### Results for point defects in crystals that contain silicon: change in volume per atom and distance to the site's neighbours

Each row is one of 14 point defects in crystals that contain silicon. The columns hold the change in volume per atom and distance to the site's neighbours. We calculated them in the unnamed plane-wave code with r2SCAN.

| crystal | crystal structure | defect | change in volume (%) | mean distance to neighbours (Å) |
|---|---|---|---|---|
| SiO2 | C2/c | Br-doped, cell of 36 atoms | 11.79 | 2.57 |
| In2Si2O7 | Fd-3m | Sb-doped, cell of 44 atoms | 4.19 | 1.96 |
| Si3Ge11 | Cm | Sb-doped, cell of 28 atoms | 2.80 | 2.64 |
| NiPtIr2Si4 | Pm | Sb-doped, cell of 32 atoms | 2.22 | 2.66 |
| Si4GeSn3 | P-43m | Sb-doped, cell of 32 atoms | 1.92 | 2.65 |
| Si2GeSn | P3m1 | Bi-doped, cell of 36 atoms | 1.81 | 2.77 |
| Co2Ni2Si7Ge | Fmm2 | As-doped, cell of 24 atoms | 1.71 | 2.34 |
| MoSiC2 | P6_3mc | 25% Ta | 1.38 | 2.07 |
| HfNi2Si2 | I4/mmm | 25% Cu | 1.12 | 2.30 |
| Ti3Ta2Si3 | Ama2 | 12.5% Sc | 1.02 | 3.06 |
| TaNb2SiC4 | P3m1 | B-doped, cell of 32 atoms | 0.73 | 2.13 |
| LaRhSi3 | I4mm | 20% Pd | 0.41 | 2.45 |
| YRu2Si2 | I4/mmm | Hf-doped, cell of 25 atoms | -1.72 | 3.18 |
| Si3Ge6SnPb2 | P31m | Ga-doped, cell of 36 atoms | -2.54 | 2.43 |

In this table, the change in volume per atom and the distance to the site's neighbours show no clear relation. Of all crystals here, Br-doped SiO2 has the largest change in volume per atom: 11.79 %. Ga-doped Si3Ge6SnPb2 has the smallest change in volume per atom: -2.54 %.